The table lists the electronic permittivity, maximum zone-centre phonon frequency without LO shift and band gap of 6 crystals of space group I4mm that contain oxygen, calculated with PBEsol in VASP 6.6.1.

```
crystal    electronic relative permittivity  max. phonon at Γ, no LO shift (cm⁻¹)  band gap (eV)
LuYMgO4                                4.55                                888.47            3.2
RbScTiO4                               4.46                                882.44            2.0
RbLaTiO4                               4.20                                858.85            2.5
BaSrTi2O6                              6.25                                791.94            1.8
TiSnPb2O6                              6.84                                779.79            2.4
BaCaTiO4                               5.24                                608.90            1.8
```

A larger band gap mostly goes with a higher maximum zone-centre phonon frequency without LO shift in this table. Compare RbLaTiO4 with RbScTiO4. The band gap of RbLaTiO4 is larger (2.5 eV against 2.0 eV), while its maximum zone-centre phonon frequency without LO shift is lower (858.85 cm⁻¹ against 882.44 cm⁻¹).

Not all of these crystals are necessarily possible to make, and some exist only on paper. Calculations like these cannot settle that question.